We ran PBE calculations in SIESTA for 13 films that contain niobium. The table shows the resulting work function and surface energy.

| crystal | crystal structure | film | work function (eV) | surface energy (J/m²) |
|---|---|---|---|---|
| NbWO4(100) | Cmmm | 7.0 Å | 5.0 | 1.3 |
| NbAs2(100) | C2/m | 4.1 Å | 5.0 | 1.0 |
| NbW2Mo3(010) | Cmm2 | 6.8 Å | 4.3 | 3.1 |
| Ta2NbSi3Ge3(001) | C2 | 6.7 Å | 4.1 | 2.1 |
| YNbBe2Si2(11-20) | P-3m1 | 7.5 Å | 4.0 | 1.8 |
| TaNb2N3(10-10) | R32 | 5.9 Å | 3.7 | 3.0 |
| NbVN2(11-20) | P3m1 | 7.8 Å | 3.7 | 1.4 |
| HfNb2VC4(11-20) | R3m | 4.7 Å | 3.7 | 3.3 |
| TiNbN2(11-20) | P3m1 | 8.0 Å | 3.2 | 1.4 |
| HfNbC2(11-20) | P-6m2 | 6.4 Å | 3.2 | 3.4 |
| NbMo2(100) | Fmmm | 4.8 Å | 3.1 | 3.2 |
| Nb3CN2(010) | Immm | 4.4 Å | 2.9 | 1.3 |
| Sr2TiNbO6(100) | I4/m | 5.6 Å | 2.5 | 1.1 |

In surface energy, NbAs2(100) sits at the bottom with 1.0 J/m². HfNbC2(11-20) sits at the top with 3.4 J/m². We see no clear link between the work function and the surface energy here.